# Transverse speed of sound, Young's modulus, longitudinal speed of sound and effective electron mass for a set of crystals of space group Pmn2_1 that contain sulfur

This table gives the transverse speed of sound, Young's modulus, longitudinal speed of sound and effective electron mass of 6 crystals of space group Pmn2_1 that contain sulfur. The figures were calculated, using PBEsol within VASP 6.6.1.

| crystal | transverse speed of sound (km/s) | Young's modulus (GPa) | longitudinal speed of sound (km/s) | electron mass (mₑ) |
|---|---|---|---|---|
| FeSeS | 4.3 | 280.18 | 6.96 | 1.372 |
| RuSO | 4.0 | 284.84 | 7.29 | 0.539 |
| AlInS2 | 2.4 | 54.09 | 3.93 | 0.361 |
| GaInS2 | 2.3 | 61.92 | 3.80 | 0.269 |
| GaInTeS | 2.0 | 52.79 | 3.24 | 0.236 |
| In2SeS | 1.8 | 49.57 | 3.20 | 0.214 |

Here the transverse speed of sound follows the effective electron mass exactly: ranked by either property, the crystals stand in the same order. The effective electron mass ranges from 0.214 mₑ for In2SeS up to 1.372 mₑ for FeSeS.